The following table reports calculated values of the electron affinity and band gap for 10 films with (110) faces, obtained at the PBEsol level in Quantum ESPRESSO 7.5.

| crystal | crystal structure | film | electron affinity (eV) | band gap (eV) |
|---|---|---|---|---|
| NaCl(110) | rock salt | 9.9 Å | 1.891 | 4.3 |
| SiO2(110) | – | 12 Å, O at the surface | 4.044 | 3.9 |
| Mg3HF5(110) | – | 10 Å, H at the surface | 2.187 | 3.6 |
| RbBr(110) | rock salt | 7.3 Å | 1.738 | 3.6 |
| CaTe(110) | – | 9 Å, Ca at the surface | 2.936 | 1.5 |
| In2AsP(110) | – | 8 Å, As at the surface | 3.839 | 1.1 |
| Cs2NiO2(110) | I4/mmm | 12.3 Å | 2.675 | 1.0 |
| Na2Se3(110) | Cmc2_1 | 11.6 Å | 3.870 | 0.9 |
| GaP(110) | – | 10 Å, P at the surface | 4.464 | 0.9 |
| InAs(110) | zinc blende | 6.5 Å | 4.550 | 0.4 |

RbBr(110) has the smallest electron affinity in the table, 1.738 eV, whereas that of InAs(110), 4.550 eV, is the largest. Taken together, the entries show the electron affinity falling as the band gap grows in most cases, so that a larger band gap mostly goes with a smaller electron affinity. One departure from the trend concerns SiO2(110) and Cs2NiO2(110). Although the band gap of SiO2(110) is larger, at 3.9 eV compared with 1.0 eV, its electron affinity is larger, 4.044 eV against 2.675 eV.